## Selected crystals that contain oxygen and their calculated mean nearest-neighbour distance, minimum direct gap and density

This table gives calculated values of the mean nearest-neighbour distance, minimum direct gap and density for 8 crystals that contain oxygen. The calculations used PBEsol+D3 and were carried out in SIESTA. The mean atomic mass requires no calculation of the crystal, since it is fixed by the chemical formula.

```
crystal	structure	mean atomic mass (u)	mean nearest-neighbour distance (Å)	minimum direct gap (eV)	density (g/cm³)
ZnO	P4_2/mnm	41	1.930	1.00	5.6
RbO	P-62m	51	2.140	2.03	4.2
CsO	P-62m	74	2.187	2.03	5.2
KO	P-62m	28	2.075	2.26	2.7
NaO	P-62m	19	1.939	2.30	2.7
LiO	P-62m	11	1.767	2.74	2.4
NaClO3	P2_1/m	21	1.698	4.75	2.7
BeO	P4_2/mnm	13	1.611	7.11	2.9
```

Among the crystals in the table, CsO has the largest mean nearest-neighbour distance, at 2.187 Å, and BeO has the smallest mean nearest-neighbour distance, at 1.611 Å. The mean atomic mass and the mean nearest-neighbour distance vary largely in the same direction: a higher mean atomic mass usually coincides with a larger mean nearest-neighbour distance. One deviation concerns ZnO and KO. The mean atomic mass is higher for ZnO, at 41 u against 28 u, but the mean nearest-neighbour distance of ZnO, 1.930 Å, is smaller than that of KO, 2.075 Å.